This table gathers calculated values of the distance to the site's neighbours and change in volume per atom for 12 point defects in crystals that contain niobium. All of them come from SevenNet-l3i5 calculations run in SevenNet 0.13.0.

| crystal | crystal structure | defect | mean distance to neighbours (Å) | change in volume (%) |
|---|---|---|---|---|
| TaNbV2O10 | P4 | 10% N | 1.67 | 1.248 |
| NbB2 | P6/mmm | 12.5% C, +1.2% biaxial strain in the (0001) plane | 1.77 | -0.669 |
| LiNbO3 | R3c | Zr-doped, cell of 40 atoms | 2.15 | 2.674 |
| Nb2SnC | P6_3/mmc | 25% O | 2.17 | -0.660 |
| Hf2NbRuO8 | Cmm2 | In-doped, cell of 24 atoms | 2.19 | 0.473 |
| Nb2PC | P6_3/mmc | N-doped, cell of 32 atoms | 2.25 | -0.362 |
| TaNbC2 | R-3m | 6.25% N | 2.29 | -0.173 |
| TaNb6N7 | P-6m2 | 4.76% F | 2.32 | 0.327 |
| NaNbO3 | R3c | 25% Zn | 2.39 | -3.512 |
| NbCo3 | P4/mmm | 16.7% Pt, −2% biaxial strain in the (001) plane | 2.59 | 2.907 |
| TaNb5Sb6 | Cm | 16.7% Si | 2.60 | -3.473 |
| TaNb3As2P2 | Pmm2 | 12.5% Si | 2.61 | -0.195 |

Among all entries, TaNb3As2P2 with 12.5% Si shows the largest distance to the site's neighbours and TaNbV2O10 with 10% N the smallest distance to the site's neighbours, with values of 2.61 Å and 1.67 Å respectively. Within this set of crystals, the distance to the site's neighbours does not depend on the change in volume per atom in any evident manner. The comparison of NbB2 with 12.5% C with Nb2SnC with 25% O shows that nearly equal change in volume per atom (-0.669 % against -0.660 %) can come with a clearly different distance to the site's neighbours (1.77 Å against 2.17 Å).